Calculations with HSE03 in VASP 6.6.1 supply the band gap, ionisation energy and electron affinity of the 8 films with (10-10) faces gathered in the following table. All structures had first been relaxed with PBEsol.

\begin{tabular}{lrrrrr}
\hline
crystal & crystal structure & film & band gap (eV) & ionisation energy (eV) & electron affinity (eV) \\
\hline
SiC(10-10) & P6\_3mc & 5.3 Å, H-capped & 3.970 & 5.6 & 1.65 \\
MgO(10-10) & wurtzite & 14.3 Å & 4.116 & 6.4 & 2.26 \\
AlF3(10-10) & R-3c & 7.1 Å & 8.000 & 11.3 & 3.30 \\
AlAs(10-10) & wurtzite & 6.9 Å & 2.068 & 5.7 & 3.67 \\
Al2Ga2In2As3P3(10-10) & – & 7 Å, P at the surface & 1.759 & 5.6 & 3.85 \\
HgTe(10-10) & wurtzite & 4.0 Å & 1.443 & 5.3 & 3.86 \\
Pb3SeS2(10-10) & P-3m1 & 7.3 Å & 1.361 & 5.4 & 4.03 \\
InAs(10-10) & wurtzite & 14.9 Å & 0.923 & 5.1 & 4.17 \\
\hline
\end{tabular}

Crystals with a larger band gap mostly have a higher ionisation energy as well. An exception appears with SiC(10-10) and AlAs(10-10). Although SiC(10-10) has the larger band gap (3.970 eV against 2.068 eV), its ionisation energy of 5.6 eV is lower than the 5.7 eV of AlAs(10-10). Across the table, the band gap is largest for AlF3(10-10) (8.000 eV) and smallest for InAs(10-10) (0.923 eV).